Data set on gallium-doped crystals that contain copper: substitution energy and distance to the site's neighbours

In the table, 18 gallium-doped crystals that contain copper are listed together with their substitution energy and distance to the site's neighbours, obtained from r2SCAN calculations performed in the unnamed plane-wave code.

| crystal | crystal structure | defect | substitution energy (eV) | mean distance to neighbours (Å) |
|---|---|---|---|---|
| Ti2FeCuO6 | R3 | Ga-doped, cell of 40 atoms | 4.3 | 2.007 |
| Cu2GeO4 | I4_1/amd | Ga-doped, cell of 28 atoms | 0.6 | 1.861 |
| MgCu3Se2S2 | P3m1 | Ga-doped, cell of 32 atoms | 0.5 | 2.294 |
| Al12CuRu | Amm2 | Ga-doped, cell of 56 atoms | 0.3 | 2.834 |
| TiAlCu2 | Heusler | Ga-doped, cell of 32 atoms | 0.3 | 2.604 |
| Cu2O | Pn-3m | Ga-doped, cell of 24 atoms | 0.2 | 2.189 |
| Cu2Sb | P4/nmm | Ga-doped, cell of 24 atoms | 0.1 | 2.656 |
| CuSn | NiAs type | Ga-doped, cell of 32 atoms | 0.0 | 2.621 |
| InCuO2 | R-3m | Ga-doped, cell of 28 atoms | -0.4 | 2.017 |
| CuPdSi2Ge2 | R3m | Ga-doped, cell of 24 atoms | -0.8 | 2.752 |
| CuAgHgGeTe4 | I-4 | Ga-doped, cell of 32 atoms | -0.8 | 2.636 |
| CdCu2GeSe4 | I-42m | Ga-doped, cell of 32 atoms | -0.9 | 2.416 |
| Th8Cd3Cu | P422 | Ga-doped, cell of 24 atoms | -1.0 | 2.775 |
| ZnCu2GeTe4 | I-4 | Ga-doped, cell of 40 atoms | -1.0 | 2.638 |
| Co2CuS4 | spinel | Ga-doped, cell of 28 atoms | -1.0 | 2.287 |
| Cu2GeSe2S | Imm2 | Ga-doped, cell of 30 atoms | -1.2 | 2.388 |
| CaCuO2 | P4/mmm | Ga-doped, cell of 32 atoms | -1.7 | 1.893 |
| SrCuO2 | P4/mmm | Ga-doped, cell of 32 atoms | -1.8 | 1.916 |

The lowest substitution energy was calculated for Ga-doped SrCuO2, -1.8 eV, whereas Ga-doped Ti2FeCuO6 reaches the highest substitution energy in the set, 4.3 eV. For the crystals listed here, the substitution energy and the distance to the site's neighbours appear to be unrelated.

Only neutral defects are treated, and atoms added or removed are exchanged with the pure elements.